You'll find 8 crystals of space group Ima2 that contain boron listed below together with their lattice parameter b and density, each calculated with PET-OMat-S using UPET.

| crystal | b (Å) | density (g/cm³) |
|---|---|---|
| InBAsP | 7.352 | 4.955 |
| MnFeB | 5.055 | 7.626 |
| FeNiB | 5.036 | 7.780 |
| FeCoB | 5.042 | 7.834 |
| CoNiB | 4.960 | 8.193 |
| FePdB | 5.348 | 8.995 |
| CoPdB | 5.293 | 9.364 |
| CoPtB | 5.325 | 13.645 |

- InBAsP has the largest lattice parameter b in the table, at 7.352 Å, and CoNiB the smallest, at 4.960 Å.
- The density and the lattice parameter b seem to vary quite independently of each other in these crystals.
- Going down the group in the series CoNiB 4.960 Å, CoPdB 5.293 Å, CoPtB 5.325 Å, the lattice parameter b rises at every step.